## Crystals that contain oxygen: refractive index at 589 nm, band gap and volume per atom

This table covers 6 crystals that contain oxygen. Its columns give the refractive index at 589 nm, band gap and volume per atom. The numbers come from r2SCAN calculations run in VASP.

\begin{tabular}{lrrr}
\hline
crystal & refractive index at 589 nm & band gap (eV) & volume per atom (Å³) \\
\hline
GeSiO3 (cubic perovskite) & 2.65 & 2.828 & 9.162 \\
TiGeO3 (cubic perovskite) & 3.24 & 2.375 & 11.480 \\
SrCaTi2O6 (P4/mmm) & 2.52 & 2.296 & 11.735 \\
AlCuO2 (P6\_3/mmc) & 2.48 & 2.264 & 9.900 \\
NaNbO3 (P4mm) & 2.33 & 2.161 & 12.450 \\
CaW2O6 (P-31m) & 1.72 & 0.000 & 13.039 \\
\hline
\end{tabular}

Now compare the band gap with the volume per atom. Crystals with a larger band gap mostly have a smaller volume per atom. This is a tendency, not a strict rule. Take TiGeO3 and AlCuO2 as a counterexample. Their band gap values are 2.375 eV and 2.264 eV. Their volume per atom values are 11.480 Å³ and 9.900 Å³. So TiGeO3 has the larger band gap, but its volume per atom is larger. Let us start with the volume per atom. CaW2O6 has the largest volume per atom in the table, at 13.039 Å³. GeSiO3 has the smallest, at 9.162 Å³.